Shear modulus, density, elastic constant C12 and maximum zone-centre phonon frequency without LO shift of crystals of space group P4/mmm

The table below gives the shear modulus, density, elastic constant C12 and maximum zone-centre phonon frequency without LO shift for 12 crystals of space group P4/mmm, all of them calculated with SevenNet-l3i5 in SevenNet.

\begin{tabular}{lrrrr}
\hline
crystal & shear modulus (GPa) & density (g/cm³) & C12 (GPa) & max. phonon at Γ, no LO shift (cm⁻¹) \\
\hline
MoSiGe & 75.71 & 7.5 & 208.4 & 412.28 \\
Cr6PdRuN2 & 66.79 & 8.0 & 185.4 & 912.34 \\
TaCo2Rh & 58.92 & 12.7 & 183.1 & 227.30 \\
Mg2ZrSnO6 & 62.75 & 4.3 & 160.0 & 839.33 \\
RbKNb2O6 & 104.91 & 5.0 & 138.6 & 773.89 \\
TiAlCo2 & 58.67 & 6.4 & 131.9 & 293.80 \\
TiGaCu6 & 32.94 & 8.1 & 99.1 & 241.58 \\
Sr2NbGaO6 & 86.07 & 5.5 & 92.2 & 730.04 \\
Al8CoNi3 & 27.32 & 4.1 & 85.6 & 333.09 \\
BaSr2Hf3O9 & 96.60 & 7.6 & 79.8 & 757.83 \\
InAgO & 11.92 & 7.6 & 38.7 & 218.08 \\
CsPbIF2 & 11.46 & 5.1 & 28.1 & 102.15 \\
\hline
\end{tabular}

- Crystals with a higher shear modulus tend to have a higher maximum zone-centre phonon frequency without LO shift as well, although the trend is not strict.
- This does not hold for TaCo2Rh and Al8CoNi3. Although TaCo2Rh has the higher shear modulus (58.92 GPa against 27.32 GPa), its maximum zone-centre phonon frequency without LO shift (227.30 cm⁻¹) is lower than that of Al8CoNi3 (333.09 cm⁻¹).
- I find the highest shear modulus for RbKNb2O6 (104.91 GPa) and the lowest shear modulus for CsPbIF2 (11.46 GPa).